For 10 crystals of space group P3m1 that contain selenium, the lattice parameter c, elastic constant C11 and Poisson's ratio were calculated with r2SCAN, using VASP 6.6.1. The results are given in the following table.

```
crystal     c (Å)  C11 (GPa)  Poisson's ratio
Sn3TeSeS    10.75      81.42            0.271
CdHg2Te2Se  11.15      64.87            0.358
Pb3TeSeS    10.78      85.90            0.260
Be3HgSeS3   12.44     129.19            0.277
Ge3TeSeS    10.62      97.21            0.231
Mg3HgSeS3   13.37      82.53            0.354
MgHg2Te2Se  10.99      63.43            0.357
MgSnPbSe3   10.34      89.45            0.279
Hg4TeSe3    14.56      64.22            0.373
Hg4SeS3     13.88      75.31            0.383
```

In general, the lattice parameter c is larger where the Poisson's ratio is higher. Compared with Pb3TeSeS, MgSnPbSe3 has a higher Poisson's ratio, 0.279 against 0.260. Its lattice parameter c, however, is smaller: 10.34 Å against 10.78 Å. Among these crystals the Poisson's ratio is highest for Hg4SeS3 (0.383) and lowest for Ge3TeSeS (0.231).